# Point defects in crystals that contain oxygen: maximum atomic spin moment and gap between filled and empty levels

The table lists maximum atomic spin moment and gap between filled and empty levels for 9 point defects in crystals that contain oxygen. All values were calculated with revPBE in Quantum ESPRESSO 7.5. The structures used here had earlier been relaxed with PBEsol.

```
crystal    crystal structure                                          defect  max. spin moment of an atom (μB)  gap between filled and empty levels (eV)
KClO3                    R3m                      Ba-doped, cell of 35 atoms                              0.05                                      0.00
YAlO3                   R-3c                                          25% Cd                              0.11                                      0.00
YNbO4                   P2/c                H interstitial, cell of 25 atoms                              0.25                                      0.03
W3MoO12                 P4mm       W vacancy (site 2 of 3), cell of 31 atoms                              0.31                                      0.00
AlInO3                   R32                    In vacancy, cell of 39 atoms                              0.39                                      0.04
Sr2HfTiO6               I4/m                                         16.7% N                              0.54                                      0.00
SiGeO4                  Cmmm  12.5% N, −1% biaxial strain in the (001) plane                              0.56                                      0.17
ZrO2                P4_2/nmc                    Zr vacancy, cell of 23 atoms                              0.64                                      0.31
MnCr2O4               I4_1md                       P-doped, cell of 28 atoms                              3.74                                      0.09
```

On the whole, gap between filled and empty levels follows maximum atomic spin moment: where the maximum atomic spin moment is larger, the gap between filled and empty levels tends to be larger. The trend does not hold for Sr2HfTiO6 with 16.7% N and the H interstitial in YNbO4. Although the maximum atomic spin moment of Sr2HfTiO6 with 16.7% N is larger (0.54 μB versus 0.25 μB), its gap between filled and empty levels is smaller (0.00 eV versus 0.03 eV). Maximum atomic spin moment ranges from 0.05 μB for Ba-doped KClO3 up to 3.74 μB for P-doped MnCr2O4.